## Films with (11-20) faces: density of states near the Fermi level and surface energy

The 11 films with (11-20) faces in the table come with their density of states near the Fermi level and surface energy. These are LDA results from GPAW 26.7.0.

```json
[
  {"crystal": "WMoN2(11-20)", "crystal structure": "P3m1", "film": "4.2 Å", "DOS within 0.2 eV of the Fermi level (states/eV per atom)": 0.481, "surface energy (J/m²)": 2.9},
  {"crystal": "GaInTe2(11-20)", "crystal structure": "R-3m", "film": "8.3 Å", "DOS within 0.2 eV of the Fermi level (states/eV per atom)": 0.356, "surface energy (J/m²)": 0.4},
  {"crystal": "PtTe2(11-20)", "crystal structure": "CdI2 type", "film": "8.1 Å", "DOS within 0.2 eV of the Fermi level (states/eV per atom)": 0.596, "surface energy (J/m²)": 1.0},
  {"crystal": "HfTaN2(11-20)", "crystal structure": "P-6m2", "film": "7.5 Å", "DOS within 0.2 eV of the Fermi level (states/eV per atom)": 0.556, "surface energy (J/m²)": 3.0},
  {"crystal": "MoP(11-20)", "crystal structure": "WC type", "film": "6.4 Å", "DOS within 0.2 eV of the Fermi level (states/eV per atom)": 0.754, "surface energy (J/m²)": 2.8},
  {"crystal": "Al4CuRu(11-20)", "crystal structure": "R-3m", "film": "4.0 Å", "DOS within 0.2 eV of the Fermi level (states/eV per atom)": 0.702, "surface energy (J/m²)": 1.6},
  {"crystal": "MgB2(11-20)", "crystal structure": "P6/mmm", "film": "9.1 Å", "DOS within 0.2 eV of the Fermi level (states/eV per atom)": 0.267, "surface energy (J/m²)": 2.7},
  {"crystal": "TaNbN2(11-20)", "crystal structure": "P-6m2", "film": "7.3 Å", "DOS within 0.2 eV of the Fermi level (states/eV per atom)": 0.537, "surface energy (J/m²)": 3.5},
  {"crystal": "MgTiB4(11-20)", "crystal structure": "P6/mmm", "film": "9.0 Å", "DOS within 0.2 eV of the Fermi level (states/eV per atom)": 0.331, "surface energy (J/m²)": 3.7},
  {"crystal": "TlPb(11-20)", "crystal structure": "R-3m", "film": "5.1 Å", "DOS within 0.2 eV of the Fermi level (states/eV per atom)": 0.544, "surface energy (J/m²)": 0.5},
  {"crystal": "Ga2BiAs(11-20)", "crystal structure": "R3m", "film": "6.3 Å", "DOS within 0.2 eV of the Fermi level (states/eV per atom)": 0.154, "surface energy (J/m²)": 0.6}
]
```

Knowing the surface energy tells little about the density of states near the Fermi level here. Of all entries, MoP(11-20) has the highest density of states near the Fermi level, 0.754 states/eV per atom. Ga2BiAs(11-20) has the lowest one, 0.154 states/eV per atom.